# Surface energy, electron affinity, ionisation energy and band gap of films with (010) faces that contain oxygen

This entry collects surface energy, electron affinity, ionisation energy and band gap for 11 films with (010) faces that contain oxygen. None of the values is measured: I calculated all of them in Quantum ESPRESSO with PBEsol.

```
crystal         crystal structure    film  surface energy (J/m²)  electron affinity (eV)  ionisation energy (eV)  band gap (eV)
TaNO(010)                  P2_1/c   7.5 Å                    3.3                    2.54                     3.2           0.68
BaSrCuO3(010)                Imm2   8.1 Å                    0.8                    2.68                     3.4           0.72
TiGeO4(010)                  Cmmm   9.6 Å                    1.1                    6.70                     7.5           0.77
HfO2(010)                  P2_1/c   7.8 Å                    2.7                    1.90                     3.7           1.85
TiO2(010)                  P2_1/c   7.3 Å                    1.9                    3.82                     5.7           1.90
MgZnO2(010)                  Pmmn   4.2 Å                    0.9                    3.09                     5.3           2.19
LaTaO4(010)                Cmc2_1  14.7 Å                    0.8                    3.01                     6.3           3.30
Li2TaNbO6(010)               Amm2  13.1 Å                    0.2                    4.30                     7.7           3.40
SiGeO4(010)                    Pc  10.2 Å                    1.3                    4.41                     8.0           3.57
SiO2(010)                  Pna2_1  14.1 Å                    2.0                    4.21                     8.0           3.80
LiBO2(010)                 P2_1/c   4.4 Å                    1.1                    2.09                     7.5           5.37
```

The electron affinity ranges from 1.90 eV for HfO2(010) to 6.70 eV for TiGeO4(010). I see a general tendency for the electron affinity to be larger in crystals whose ionisation energy is higher. Compare LiBO2(010) and MgZnO2(010). Although the ionisation energy of LiBO2(010) (7.5 eV) is higher than that of MgZnO2(010) (5.3 eV), the electron affinity of LiBO2(010) (2.09 eV) is smaller than that of MgZnO2(010) (3.09 eV).